### Maximum atomic spin moment and maximum gap near the Fermi level in point defects in crystals that contain chlorine

Calculations with PBE in the unnamed code give the maximum atomic spin moment and maximum gap near the Fermi level shown here. The set holds 9 point defects in crystals that contain chlorine.

```
crystal      crystal structure                                            defect  max. spin moment of an atom (μB)  max. gap near the Fermi level (eV)
Na3ScCl6                P2_1/c                        Zr-doped, cell of 40 atoms                             0.526                                3.89
LaClO                   P4/nmm                         S-doped, cell of 48 atoms                             0.621                                3.06
Hg3S2Cl2                 I2_13                                            25% Se                             0.471                                0.95
TiCl3                        –                 Hg-doped, sheet, cell of 32 atoms                             0.744                                1.80
CsCaCl3                   Cmmm  16.7% Y, −1.5% biaxial strain in the (110) plane                             0.328                                5.05
KSn2Cl5                 I4/mcm                                            25% In                             0.261                                1.87
Cs2PtCl6                 Fm-3m                        Se-doped, cell of 36 atoms                             0.441                                0.82
ScCl3                        –                 Te-doped, sheet, cell of 32 atoms                             0.489                                1.57
Na4Li2MnCl8             I4/mmm          far pair of Br dopants, cell of 30 atoms                             4.368                                2.43
```

Compare the two ends. CsCaCl3 with 16.7% Y shows the largest maximum gap near the Fermi level, 5.05 eV. Se-doped Cs2PtCl6 shows the smallest maximum gap near the Fermi level, 0.82 eV. Compare maximum atomic spin moment with maximum gap near the Fermi level. No clear pattern emerges in this table.